### Electron affinity, surface energy, band gap and ionisation energy across a set of films with (010) faces

Using PBE calculations run in Quantum ESPRESSO, the electron affinity, surface energy, band gap and ionisation energy were determined for 9 films with (010) faces. The results are shown below.

| crystal | crystal structure | film | electron affinity (eV) | surface energy (J/m²) | band gap (eV) | ionisation energy (eV) |
|---|---|---|---|---|---|---|
| Ti2N2O(010) | Cmc2_1 | 12.1 Å | 2.76 | 1.325 | 1.894 | 4.7 |
| Sc3AlInN5(010) | Imm2 | 9.0 Å | 2.80 | 0.954 | 1.206 | 4.0 |
| Li3Zn2SbO6(010) | C2/m | 13.7 Å | 3.30 | 0.869 | 2.327 | 5.6 |
| GaAlN2(010) | Pmc2_1 | 11.0 Å | 3.61 | 1.627 | 2.139 | 5.7 |
| Al2GaIn2P5(010) | Cm | 8.0 Å | 4.06 | 0.698 | 1.420 | 5.5 |
| CuSbS2(010) | Pnma | 3.8 Å | 4.14 | 0.121 | 0.767 | 4.9 |
| Al5GaAs4P2(010) | Cm | 18.0 Å | 4.29 | 0.801 | 0.990 | 5.3 |
| AlGaSbAs(010) | Cm | 6.3 Å | 4.49 | 0.500 | 0.656 | 5.1 |
| HfSnO4(010) | Cmmm | 10.3 Å | 5.64 | 1.209 | 1.296 | 6.9 |

- The two ends of the range in band gap are marked by Li3Zn2SbO6(010), with 2.327 eV, and by AlGaSbAs(010), with 0.656 eV.
- The band gap and the surface energy broadly rise together. Where the band gap is larger, the surface energy is usually higher too.
- Comparing Li3Zn2SbO6(010) with Ti2N2O(010) shows a departure from the tendency: Li3Zn2SbO6(010) has the larger band gap (2.327 eV versus 1.894 eV) but the lower surface energy (0.869 J/m² versus 1.325 J/m²).
- Separating the table into the 3 crystals that contain oxygen and the rest gives mean values of the band gap of 1.839 eV and 1.196 eV respectively.